Change in volume per atom, substitution energy, distance to the site's neighbours and gap between filled and empty levels, computed for carbon-doped crystals that contain germanium

Listed here are 11 carbon-doped crystals that contain germanium with their change in volume per atom, substitution energy, distance to the site's neighbours and gap between filled and empty levels. The values come from calculations with PBE, run in GPAW 26.7.0.

```
crystal   crystal structure                     defect  change in volume (%)  substitution energy (eV)  mean distance to neighbours (Å)  gap between filled and empty levels (eV)
Si5GeN8                 I-4  C-doped, cell of 28 atoms                 1.159                      2.70                           1.8498                                      0.89
Si7Ge3                 Imm2  C-doped, cell of 30 atoms                -4.604                      1.25                           2.0111                                      0.51
Si2Ge                 P-3m1  C-doped, cell of 24 atoms                -5.487                      1.75                           2.0615                                      0.11
SiGe                   P2/m  C-doped, cell of 24 atoms                -5.279                      1.92                           2.0755                                      0.02
SiGe3                  P3m1  C-doped, cell of 32 atoms                -2.952                      2.40                           2.1559                                      0.00
Si3Ge                  Imm2  C-doped, cell of 32 atoms                -4.187                      1.76                           2.0559                                      0.00
Ge                  diamond  C-doped, cell of 32 atoms                -3.830                      2.21                           2.1115                                      0.00
SiGe5N8                R-3m  C-doped, cell of 28 atoms                 0.958                      2.92                           1.9845                                      0.00
Si3Ge3N8               Imm2  C-doped, cell of 28 atoms                 1.038                      3.23                           1.9579                                      0.00
ZnGeN2                  R3m  C-doped, cell of 28 atoms                -0.244                      1.10                           1.9904                                      0.00
Ge5SnN8                R-3m  C-doped, cell of 28 atoms                 0.911                      2.55                           2.0653                                      0.00
```

The change in volume per atom ranges from -5.487 % for C-doped Si2Ge to 1.159 % for C-doped Si5GeN8. A higher substitution energy goes, on the whole, with a larger change in volume per atom. C-doped SiGe runs against this tendency: its substitution energy of 1.92 eV is higher than that of C-doped ZnGeN2 (1.10 eV), yet its change in volume per atom, -5.279 %, is smaller than the -0.244 % of C-doped ZnGeN2. The defects are neutral, and their energies are for atoms exchanged with the pure elements.